**Minimum direct gap and electron affinity for films that contain zinc**

We calculated the minimum direct gap and electron affinity of 11 films that contain zinc at the LDA level with CP2K 2026.2. The values are listed in the table below. The atomic positions and cell parameters used were those obtained from a previous r2SCAN relaxation.

```
crystal,crystal structure,film,minimum direct gap (eV),electron affinity (eV)
Na4ZnCdS4(001),I222,5.4 Å,2.043,2.972
MgZn2Te3(11-20),P3m1,4.4 Å,2.595,3.171
MgZn2Se3(11-20),P3m1,4.1 Å,2.490,3.566
ZnTe(10-10),P6_3mc,3.7 Å,1.927,3.722
Zn5SeS4(100),Imm2,7.7 Å,2.243,3.771
CaZn2Sb2(10-11),P-3m1,13.6 Å,0.410,3.837
ZnCdHgTe3(100),Imm2,6.7 Å,1.208,4.010
Zn2CdSe3(11-20),P3m1,8.2 Å,1.565,4.215
ZnHg4Te5(11-20),R3m,9.1 Å,0.936,4.242
ZnCd2Se2S(100),I-4m2,10.5 Å,1.258,4.500
Zn2Cd2HgS5(11-20),R3m,8.0 Å,1.572,4.528
```

There is a general tendency for the electron affinity to decrease as the minimum direct gap increases. Zn2Cd2HgS5(11-20) and CaZn2Sb2(10-11) depart from this trend: Zn2Cd2HgS5(11-20) has the larger minimum direct gap (1.572 eV against 0.410 eV), yet its electron affinity is larger (4.528 eV against 3.837 eV). Across the table, the minimum direct gap is largest for MgZn2Te3(11-20) (2.595 eV) and smallest for CaZn2Sb2(10-11) (0.410 eV).